For 9 crystals of two elements, the formation energy and mean nearest-neighbour distance were calculated with PET-MAD-S 1.6+D3(BJ) using UPET and are given below. Mean atomic masses follow from the composition and are not outputs of the calculations.

| crystal | structure | formation energy (eV/atom) | mean nearest-neighbour distance (Å) | mean atomic mass (u) |
|---|---|---|---|---|
| InAs | wurtzite | -0.36 | 2.63 | 94.9 |
| TeSe | C2 | -0.02 | 2.61 | 103.3 |
| ZrS2 | I4_1/amd | -1.77 | 2.54 | 51.8 |
| CaF2 | Pmc2_1 | -4.10 | 2.25 | 26.0 |
| TiCl4 | P2/c | -1.88 | 2.25 | 37.9 |
| CuCl | I4_1/amd | -0.53 | 2.12 | 49.5 |
| Zr3N4 | I-43d | -1.64 | 2.08 | 47.1 |
| MgF2 | rutile | -3.88 | 1.97 | 20.8 |
| SiC | R3m | -0.36 | 1.88 | 20.0 |

- Crystals with a higher mean atomic mass tend to have a larger mean nearest-neighbour distance as well.
- The trend does not hold for Zr3N4 and CaF2. Although the mean atomic mass of Zr3N4 is higher (47.1 u versus 26.0 u), its mean nearest-neighbour distance, 2.08 Å, is smaller than that of CaF2, 2.25 Å.
- The largest mean nearest-neighbour distance belongs to InAs (2.63 Å), the smallest to SiC (1.88 Å).